The mean nearest-neighbour distance and maximum atomic spin moment of crystals that contain zirconium

This table gives calculated values of the mean nearest-neighbour distance and maximum atomic spin moment for 19 crystals that contain zirconium. The calculations were carried out with PBEsol in Quantum ESPRESSO 7.5.

```
crystal	mean nearest-neighbour distance (Å)	max. spin moment of an atom (μB)
ZrVN2 (P-3m1)	2.1354	0.1
Zr2HfTiS8 (Pmm2)	2.5655	0.2
ZrTiN2 (P-6m2)	2.1750	0.2
ZrTiNb2O8 (Pm)	2.0292	0.4
La2ZrCoO6 (P4/mmm)	2.0829	0.4
Zr2TiTaO8 (C2/m)	2.0100	0.5
CaZrRu2O6 (R32)	2.0325	0.5
Sr2ZrRuO6 (I4/m)	2.1090	1.1
ZrNiO3 (R-3)	2.0361	1.5
ZrCr2CN2 (I4mm)	1.9839	1.7
ZrCrN2 (R-3m)	2.1306	1.9
CaZrMn2Co2 (Imm2)	2.5776	2.0
ZrHfCrN3 (I4mm)	2.1102	2.3
SrCaZrMnO6 (Pmmm)	2.0777	2.4
SrZrFe2O6 (R32)	1.9850	2.4
NaZr2CoF11 (C2/m)	2.0347	2.6
Zr2FePd3 (R-3m)	2.6783	2.6
Zr2FePbO6 (P4/mmm)	2.2020	3.6
ZrMnF6 (Fm-3m)	2.0196	4.2
```

Of all the entries, ZrVN2 shows the smallest maximum atomic spin moment and ZrMnF6 the largest, with values of 0.1 μB and 4.2 μB respectively. For the crystals listed, the maximum atomic spin moment and the mean nearest-neighbour distance appear to vary independently of each other. The mean maximum atomic spin moment is 0.3 μB among the 4 crystals that contain titanium and 2.0 μB among those that do not.